### Calculated lattice parameter b and maximum atomic spin moment, crystals of space group P-1

8 crystals of space group P-1, each with its lattice parameter b and maximum atomic spin moment. The numbers come from my PBE calculations in the unnamed plane-wave code.

\begin{tabular}{lrr}
\hline
crystal & b (Å) & max. spin moment of an atom (μB) \\
\hline
Li2CuW2O8 & 5.471 & 0.6 \\
FeHSe2 & 5.960 & 1.1 \\
Li2TiCoO4 & 5.825 & 2.4 \\
MnCuRh2F12 & 5.378 & 2.6 \\
FeCuPt2F12 & 5.527 & 3.7 \\
FeCuRh2F12 & 5.426 & 3.8 \\
La2MnSiO6 & 5.480 & 4.0 \\
Gd4Lu3ScO12 & 5.890 & 6.8 \\
\hline
\end{tabular}

I find no clear relation between the lattice parameter b and the maximum atomic spin moment in this table. Li2CuW2O8 and La2MnSiO6 have nearly the same lattice parameter b, 5.471 Å and 5.480 Å, but clearly different maximum atomic spin moments: 0.6 μB and 4.0 μB.

Calculations of this kind do not show whether all of these crystals can be made. Some exist only on paper.